Crystals that contain nitrogen: calculated minimum direct gaps

For 10 crystals that contain nitrogen I calculated the minimum direct gaps with WC, using Quantum ESPRESSO 7.5. The results are in the table. All structures had been relaxed with PBEsol first, and the calculations here were done on those. The mean atomic mass was not a result of the calculations but followed from the formula.

<table>
<tr><th>crystal</th><th>minimum direct gap (eV)</th><th>mean atomic mass (u)</th></tr>
<tr><td>KTeCN (Pbcm)</td><td>2.7</td><td>48.2</td></tr>
<tr><td>Sc3In2N5 (C2/m)</td><td>1.6</td><td>43.5</td></tr>
<tr><td>Ge3N4 (P6_3/m)</td><td>1.9</td><td>39.1</td></tr>
<tr><td>Sc2Al3In2N7 (Cm)</td><td>2.4</td><td>35.6</td></tr>
<tr><td>Sc5GaN6 (P-3m1)</td><td>1.2</td><td>31.5</td></tr>
<tr><td>Al2GaN3 (Immm)</td><td>2.8</td><td>27.6</td></tr>
<tr><td>ScAlN2 (P3m1)</td><td>3.2</td><td>25.0</td></tr>
<tr><td>ScGaB2N4 (P-42m)</td><td>2.5</td><td>24.0</td></tr>
<tr><td>AlN (zinc blende)</td><td>4.0</td><td>20.5</td></tr>
<tr><td>Si3N4 (P6_3/m)</td><td>4.4</td><td>20.0</td></tr>
</table>

The minimum direct gap ranged from 1.2 eV for Sc5GaN6 up to 4.4 eV for Si3N4. There was a general tendency for a higher mean atomic mass to go with a smaller minimum direct gap. KTeCN and Sc5GaN6 did not fit this. The mean atomic mass of KTeCN was higher (48.2 u against 31.5 u), but its minimum direct gap was larger, 2.7 eV against 1.2 eV.